This table contains elastic constant C11 and mean nearest-neighbour distance of 11 crystals of three elements. The values come from PET-OMat-S calculations run in UPET 0.3.1.

```
crystal   structure  C11 (GPa)  mean nearest-neighbour distance (Å)
Cu2IBr          R3m       62.9                                2.521
GaCuAg         P3m1      114.3                                2.644
Ni2RuGe6      P-3m1      143.1                                2.492
ScAlAs2      P4/mmm      144.3                                2.701
Al10CuMo        R-3      144.5                                2.734
PdMoSi2      P4/mmm      224.5                                2.615
Fe2CoPt         R3m      268.8                                2.518
Zr3CN           R3m      327.0                                2.281
InAlN2       P4/mmm      377.7                                2.220
Ta2WN3          P-6      499.5                                2.079
Nb5C2N3       P-6m2      519.2                                2.254
```

- A higher elastic constant C11 mostly goes with a smaller mean nearest-neighbour distance in this table.
- Al10CuMo and Cu2IBr do not follow this tendency. Al10CuMo has the higher elastic constant C11 (144.5 GPa against 62.9 GPa), but its mean nearest-neighbour distance is larger (2.734 Å against 2.521 Å).
- Of all entries, Al10CuMo shows the largest mean nearest-neighbour distance (2.734 Å) and Ta2WN3 the smallest (2.079 Å).